Here we have 6 point defects in crystals that contain tellurium. For each one the table gives the maximum atomic spin moment and maximum gap near the Fermi level. These are calculated values, from PBE0 runs in VASP 6.6.1. The structures used here were not relaxed with the same method. They had been relaxed with rev-vdW-DF2 first.

```
crystal     crystal structure                                               defect  max. spin moment of an atom (μB)  max. gap near the Fermi level (eV)
W2Te3Se                  P3m1  W vacancy (next to 3 Se and 3 Te), cell of 23 atoms                             0.000                                0.72
ScGe2SbTe5               P3m1                           Ti-doped, cell of 36 atoms                             0.950                                0.26
ZrTe5                    Cmcm                            W-doped, cell of 36 atoms                             1.004                                0.72
Mo2TeSeS2                P3m1                  Mo-on-Se antisite, cell of 24 atoms                             2.267                                1.33
Cr2SiGeTe6                 R3                           Sn-doped, cell of 30 atoms                             3.360                                0.91
CrSiTe3                   R-3                           Sb-doped, cell of 30 atoms                             3.446                                1.53
```

A rough rule holds in this set. A larger maximum atomic spin moment tends to come with a larger maximum gap near the Fermi level. Treat it as a tendency only. Here is a case that breaks the rule. Ti-doped ScGe2SbTe5 has a maximum atomic spin moment of 0.950 μB, the W vacancy in W2Te3Se one of 0.000 μB. So the maximum atomic spin moment is larger for Ti-doped ScGe2SbTe5. Its maximum gap near the Fermi level is 0.26 eV, though, and that is smaller than 0.72 eV for the W vacancy in W2Te3Se. Which crystal has the largest maximum atomic spin moment? It is Sb-doped CrSiTe3, at 3.446 μB. The smallest belongs to the W vacancy in W2Te3Se, at 0.000 μB.